# Table of mean nearest-neighbour distance and band gap for crystals of space group Pm that contain sulfur

Below are mean nearest-neighbour distance and band gap of 11 crystals of space group Pm that contain sulfur. We calculated them with VASP at the PBEsol level. The mean atomic mass follows directly from each formula.

| crystal | mean nearest-neighbour distance (Å) | mean atomic mass (u) | band gap (eV) |
|---|---|---|---|
| Al4TeSeS2 | 2.36 | 47 | 1.553 |
| Hg4Se3S | 2.60 | 134 | 0.000 |
| Pb2TeS | 2.88 | 144 | 0.422 |
| Sn2TeS | 2.77 | 99 | 0.000 |
| Mg5ZnHg4Te6S4 | 2.62 | 94 | 0.000 |
| Sr2SeSO6 | 1.82 | 38 | 3.719 |
| GeSnS2 | 2.49 | 64 | 0.351 |
| MgCd7Te2Se2S4 | 2.57 | 85 | 0.315 |
| Mg8TeSeS6 | 2.47 | 37 | 1.941 |
| Ge2TeS | 2.56 | 76 | 0.000 |
| PtSn3Te2Se3S3 | 2.60 | 95 | 0.000 |

Crystals with a larger mean nearest-neighbour distance mostly have a higher mean atomic mass as well. An example against the trend: Mg5ZnHg4Te6S4 has a mean nearest-neighbour distance of 2.62 Å, Hg4Se3S one of 2.60 Å. The mean atomic mass of Mg5ZnHg4Te6S4 is 94 u, which is lower than 134 u for Hg4Se3S.

Hg4Se3S has a mean nearest-neighbour distance of 2.60 Å and Ge2TeS one of 2.56 Å. Their mean atomic mass values, 134 u and 76 u, lie well apart. Along Ge2TeS 2.56 Å, Sn2TeS 2.77 Å, Pb2TeS 2.88 Å, every step down the group gives a higher value of mean nearest-neighbour distance.